# Computed volume per atom and minimum direct gap of crystals that contain nitrogen

The following 11 crystals that contain nitrogen were calculated with r2SCAN in VASP, and the table reports their volume per atom and minimum direct gap.

```
crystal    structure  volume per atom (Å³)  minimum direct gap (eV)
BeSiN2        Pca2_1                   8.6                     5.34
LiNO2           Imm2                   9.9                     2.59
Al2GaN3         C222                  10.7                     3.83
Si4GePbN8         Pm                  11.7                     2.08
ZrHfN2O           Cm                  12.0                     2.43
NaNO3           R-3c                  12.0                     3.85
ScInN2          Pmmn                  12.1                     2.38
Au3N       ReO3 type                  19.7                     1.45
Ba2BeN2       I4/mmm                  20.4                     1.13
AgCSN         P6_3mc                  22.6                     2.58
HgN2            C2/m                  24.9                     1.19
```

The minimum direct gaps range from 1.13 eV for Ba2BeN2 to 5.34 eV for BeSiN2. A larger minimum direct gap usually goes with a smaller volume per atom in this table. The trend does not hold for AgCSN and Si4GePbN8. Although the minimum direct gap of AgCSN is larger (2.58 eV compared with 2.08 eV), its volume per atom of 22.6 Å³ is larger than the 11.7 Å³ of Si4GePbN8.